### Density, shear modulus, bulk modulus and minimum optical phonon frequency across a set of crystals of space group Amm2 that contain aluminium

In this section we turn to 6 crystals of space group Amm2 that contain aluminium, whose density, shear modulus, bulk modulus and minimum optical phonon frequency were calculated with MACE-MPA-0 using MACE 0.3.16 and are set out in the table below.

```
crystal,density (g/cm³),shear modulus (GPa),bulk modulus (GPa),min. optical phonon at Γ (cm⁻¹)
Al3InSb2As2,4.4,25.1,53.79,44.91
AlGa3Sb2P2,4.5,32.5,63.02,52.44
TiAl4Mo,4.5,59.8,140.55,148.54
TiTaAl4,5.9,77.4,144.51,147.76
La2AlGa3Ni2,6.5,41.3,75.06,62.51
Al3NiCuPt,8.1,42.7,144.66,92.32
```

Of the crystals listed, Al3NiCuPt has the highest density, 8.1 g/cm³, and Al3InSb2As2 the lowest, at 4.4 g/cm³. The density broadly follows the bulk modulus, so that crystals whose bulk modulus is higher tend to have a density that is higher too. The tendency does not hold everywhere. Compared with La2AlGa3Ni2, TiAl4Mo has the higher bulk modulus (140.55 GPa against 75.06 GPa) but a density that is lower, 4.5 g/cm³ against 6.5 g/cm³. TiTaAl4, with a bulk modulus of 144.51 GPa, and Al3NiCuPt, with 144.66 GPa, are hardly to be told apart by this measure, but their densities, 5.9 g/cm³ and 8.1 g/cm³, are clearly different.